**Table of mean nearest-neighbour distance and density for crystals of space group Im-3m**

This entry holds the mean nearest-neighbour distance and density of 14 crystals of space group Im-3m, as calculated with PBEsol in VASP. The mean atomic mass is not a calculated result. It follows directly from the formula.

| crystal | mean nearest-neighbour distance (Å) | mean atomic mass (u) | density (g/cm³) |
|---|---|---|---|
| Ca3Cd8 | 3.00 | 92.7 | 6.273 |
| Y4Cu3Ir | 2.95 | 92.3 | 7.737 |
| Nb3Au5 | 2.83 | 157.9 | 15.048 |
| Ca3Au8 | 2.83 | 154.2 | 11.874 |
| Mo3Sb7 | 2.79 | 114.0 | 8.722 |
| Cd7Pd3 | 2.74 | 110.6 | 9.006 |
| Sc3TiRu4 | 2.71 | 73.4 | 7.918 |
| Al4CoOs3 | 2.57 | 92.2 | 11.746 |
| Ga7Pd3 | 2.57 | 80.7 | 8.046 |
| RuOs3Si4 | 2.54 | 98.0 | 12.912 |
| Hf4Co7Ge6 | 2.48 | 91.9 | 11.192 |
| MnZn4 | 2.44 | 63.3 | 5.840 |
| Ba4Zr3TiO12 | 2.22 | 53.1 | 6.221 |
| Ba4ZrTi3O12 | 2.16 | 48.8 | 6.165 |

In most pairs of crystals, the one with the higher mean atomic mass also has the higher density. For Ca3Cd8 and Ga7Pd3 the order is different: Ca3Cd8 has the higher mean atomic mass (92.7 u versus 80.7 u), while its density (6.273 g/cm³) is lower than that of Ga7Pd3 (8.046 g/cm³).

The lower density of Ca3Cd8 compared with Ga7Pd3 is explained by volume alone. Each atom of Ca3Cd8 occupies 24.5 Å³ on average, against 16.7 Å³ in Ga7Pd3, and this outweighs its heavier atoms, because density is mean atomic mass over volume per atom. The mean atomic mass hardly separates Ca3Cd8 (92.7 u) from Hf4Co7Ge6 (91.9 u), while the density does: 6.273 g/cm³ compared with 11.192 g/cm³.